### Calculated distance to the site's neighbours, change in volume per atom and density of states near the Fermi level of point defects in crystals that contain iridium

Listed: distance to the site's neighbours, change in volume per atom and density of states near the Fermi level of 8 point defects in crystals that contain iridium, computed with r2SCAN in VASP.

```json
[
  {"crystal": "LaIn5Ir", "crystal structure": "P4/mmm", "defect": "Hg-doped, cell of 28 atoms", "mean distance to neighbours (Å)": 3.3238, "change in volume (%)": -0.22, "DOS within 0.4 eV of the Fermi level (states/eV per atom)": 0.33},
  {"crystal": "Ti3Ir", "crystal structure": "Pm-3n", "defect": "12.5% Cd", "mean distance to neighbours (Å)": 2.8956, "change in volume (%)": 1.54, "DOS within 0.4 eV of the Fermi level (states/eV per atom)": 1.19},
  {"crystal": "IrMo3", "crystal structure": "Pm-3n", "defect": "25% Pt", "mean distance to neighbours (Å)": 2.7918, "change in volume (%)": 0.24, "DOS within 0.4 eV of the Fermi level (states/eV per atom)": 1.04},
  {"crystal": "Ir3W", "crystal structure": "P6_3/mmc", "defect": "Re-doped, cell of 24 atoms", "mean distance to neighbours (Å)": 2.7313, "change in volume (%)": -0.23, "DOS within 0.4 eV of the Fermi level (states/eV per atom)": 0.60},
  {"crystal": "V3Ir", "crystal structure": "Pm-3n", "defect": "25% Pt", "mean distance to neighbours (Å)": 2.6805, "change in volume (%)": 0.41, "DOS within 0.4 eV of the Fermi level (states/eV per atom)": 0.84},
  {"crystal": "LiGa2Ir", "crystal structure": "Heusler", "defect": "Ge-doped, cell of 32 atoms", "mean distance to neighbours (Å)": 2.5896, "change in volume (%)": 0.26, "DOS within 0.4 eV of the Fermi level (states/eV per atom)": 0.36},
  {"crystal": "Cr3Ir", "crystal structure": "Pm-3n", "defect": "12.5% Ru", "mean distance to neighbours (Å)": 2.5581, "change in volume (%)": -0.15, "DOS within 0.4 eV of the Fermi level (states/eV per atom)": 1.31},
  {"crystal": "IrO2", "crystal structure": "P4_2/mnm", "defect": "Re-doped, cell of 24 atoms", "mean distance to neighbours (Å)": 1.9567, "change in volume (%)": 0.56, "DOS within 0.4 eV of the Fermi level (states/eV per atom)": 0.44}
]
```

In this table, the change in volume per atom does not follow the distance to the site's neighbours in any clear way. The largest change in volume per atom is found for Ti3Ir with 12.5% Cd (1.54 %), the smallest for Re-doped Ir3W (-0.23 %).